Table 1 gives calculated values of elastic constant C12 and longitudinal speed of sound for 8 crystals of four elements. The calculations used PBEsol and were run in the unnamed plane-wave code.

```json
[
  {"crystal": "Ti2Pt2SiGe", "structure": "P-4m2", "C12 (GPa)": 98.0, "longitudinal speed of sound (km/s)": 5.261},
  {"crystal": "Ti3VCN3", "structure": "P4mm", "C12 (GPa)": 210.6, "longitudinal speed of sound (km/s)": 10.040},
  {"crystal": "AlAgHg2Se4", "structure": "I-42m", "C12 (GPa)": 50.0, "longitudinal speed of sound (km/s)": 3.399},
  {"crystal": "MgZnCd2Te4", "structure": "I-4", "C12 (GPa)": 35.5, "longitudinal speed of sound (km/s)": 3.421},
  {"crystal": "Mg2Zn3TeSe4", "structure": "R3m", "C12 (GPa)": 37.5, "longitudinal speed of sound (km/s)": 4.104},
  {"crystal": "Ta2WCN2", "structure": "P3m1", "C12 (GPa)": 233.4, "longitudinal speed of sound (km/s)": 6.825},
  {"crystal": "Sn8Te4SeS3", "structure": "R-3m", "C12 (GPa)": 28.2, "longitudinal speed of sound (km/s)": 3.906},
  {"crystal": "CdSn2Se2S", "structure": "P3m1", "C12 (GPa)": 45.6, "longitudinal speed of sound (km/s)": 3.934}
]
```

Crystals with a higher longitudinal speed of sound tend to have a higher elastic constant C12. Mg2Zn3TeSe4 runs against this tendency when compared with AlAgHg2Se4. Its longitudinal speed of sound is higher, with 4.104 km/s as opposed to 3.399 km/s. Its elastic constant C12, however, is lower, with 37.5 GPa as opposed to 50.0 GPa. The mean longitudinal speed of sound is 3.836 km/s over the 4 crystals that contain selenium. Over all other crystals it is 6.387 km/s.